Using VASP at the vdW-DF-cx level, the mean nearest-neighbour distance and minimum direct gap were worked out for 12 single layers, as the table shows.

```
crystal	mean nearest-neighbour distance (Å)	minimum direct gap (eV)
GeSnSe4	2.61	0.36
GeSb2Te3S	2.87	0.44
GeSb2Te4	2.97	0.56
SnSe2	2.72	1.10
GeSnS4	2.47	1.13
CdSnTe2	2.82	1.20
CdSnSe2	2.64	1.71
WS2	2.41	1.95
CdSnS2	2.50	2.10
SnO	2.14	2.84
GeSnO4	1.98	3.04
BN	1.45	4.70
```

The largest mean nearest-neighbour distance belonged to GeSb2Te4 (2.97 Å), the smallest to BN (1.45 Å). The mean nearest-neighbour distance and the minimum direct gap tended to move in opposite directions in this table. One exception was CdSnTe2 compared with GeSnSe4. Its mean nearest-neighbour distance was larger, at 2.82 Å versus 2.61 Å, but its minimum direct gap, at 1.20 eV, was larger than the 0.36 eV of GeSnSe4. CdSnSe2 and GeSnS4 likewise went against the trend. With 2.64 Å, CdSnSe2 had a larger mean nearest-neighbour distance than GeSnS4 with 2.47 Å, while the minimum direct gap of CdSnSe2, 1.71 eV, was larger than that of GeSnS4, 1.13 eV.